### Table of ionisation energy, band gap and electron affinity: films with (110) faces

This entry records ionisation energy, band gap and electron affinity for 8 films with (110) faces. None of the values are measured: each comes from an SCAN calculation in GPAW 26.7.0. The geometries used here come from an earlier relaxation with PBE.

```
crystal,crystal structure,film,ionisation energy (eV),band gap (eV),electron affinity (eV)
AlAs(110),zinc blende,6.1 Å,5.6,0.520,5.07
BP(110),zinc blende,8.0 Å,5.9,0.825,5.12
GaAs(110),zinc blende,12.2 Å,5.1,1.119,4.02
Si(110),diamond,"13.6 Å, H-capped",4.9,1.201,3.68
InP(110),zinc blende,10.5 Å,5.4,1.315,4.11
CdS(110),zinc blende,10.5 Å,6.2,1.864,4.37
LiInTe2(110),I-42d,11.5 Å,5.9,1.923,3.94
BaPbCl4(110),–,"10 Å, Pb at the surface",7.2,3.884,3.29
```

By and large, the electron affinity falls as the band gap rises. Crystals whose band gap is larger tend to have an electron affinity that is smaller. CdS(110) goes against this: its band gap is larger than that of GaAs(110) (1.864 eV against 1.119 eV), yet its electron affinity is larger (4.37 eV against 4.02 eV). Band gap runs from 0.520 eV for AlAs(110) up to 3.884 eV for BaPbCl4(110).